Ionisation energy and band gap across single layers

We ran PBE calculations in CP2K 2026.2 on 6 single layers, and what you see in the table are the resulting ionisation energy and band gap. Just so it's clear, the relaxation of the structures was done earlier, with LDA.

| crystal | ionisation energy (eV) | band gap (eV) |
|---|---|---|
| ZrHf4S10 | 6.4 | 1.2 |
| SnSeS | 6.1 | 1.0 |
| Sn2Se3S | 6.1 | 0.8 |
| Sb2Te3 | 4.7 | 0.8 |
| ZrSeS | 5.9 | 0.6 |
| Zr2Se3S | 5.6 | 0.4 |

The ionisation energy spans from 4.7 eV for Sb2Te3 up to 6.4 eV for ZrHf4S10. A crystal with a higher ionisation energy here usually also has a larger band gap, though it isn't a strict rule. Against the trend, ZrSeS has a higher ionisation energy than Sb2Te3, 5.9 eV against 4.7 eV, and a band gap that is smaller, 0.6 eV against 0.8 eV.